Listed here are 12 crystals of space group P6_3mc and their volume per atom and formation energy, each value calculated by VASP with PBEsol.

\begin{tabular}{lrr}
\hline
crystal & volume per atom (Å³) & formation energy (eV/atom) \\
\hline
NbTlC2 & 16.2 & 0.91 \\
AgCSN & 21.6 & 0.26 \\
Ge3Pb & 26.9 & 0.22 \\
NbMnFe4 & 11.9 & -0.09 \\
TiCO4 & 16.3 & -2.06 \\
RbCdCl3 & 28.3 & -1.48 \\
CrAlWC & 12.0 & -0.14 \\
SrReO3 & 14.3 & -1.95 \\
AlNO4 & 14.7 & -0.91 \\
ZnTe & 28.0 & -0.40 \\
ZrHfMn4 & 13.6 & -0.27 \\
Al5AsC3 & 13.5 & -0.04 \\
\hline
\end{tabular}

Between volume per atom and formation energy the table shows no evident link. Volume per atom is largest for RbCdCl3 (28.3 Å³) and smallest for NbMnFe4 (11.9 Å³).